### Crystals of space group R3c that contain oxygen: lattice parameter c, formation energy and mean nearest-neighbour distance

We report here the lattice parameter c, formation energy and mean nearest-neighbour distance of 12 crystals of space group R3c that contain oxygen, as calculated at the SevenNet-0 level in SevenNet 0.13.0. It should be borne in mind that the mean atomic mass is determined by the formula and not by the calculations.

```
crystal,c (Å),mean atomic mass (u),formation energy (eV/atom),mean nearest-neighbour distance (Å)
ZrZnO3,14.566,40.9,-2.5297,2.039
NbCuO3,14.488,40.9,-1.8377,1.971
ZnSnO3,14.229,46.4,-1.5602,2.036
LiNbO3,14.135,29.6,-2.5117,1.942
NaNbO3,14.035,32.8,-2.4525,2.014
TiInO3,14.035,42.1,-2.2283,2.014
TiZnO3,13.907,32.2,-2.3985,1.906
TiAlO3,13.538,24.6,-2.8700,1.917
GdGaO3,13.457,55.0,-2.6700,2.038
AlBiO3,13.430,56.8,-2.1213,1.983
ZnGeO3,13.313,37.2,-1.5185,1.919
ZnSiO3,12.545,28.3,-2.0282,1.833
```

Crystals with a larger mean nearest-neighbour distance generally have a higher mean atomic mass as well. This tendency is not without exceptions. ZrZnO3 has a larger mean nearest-neighbour distance than AlBiO3 (2.039 Å against 1.983 Å), yet its mean atomic mass is lower (40.9 u against 56.8 u).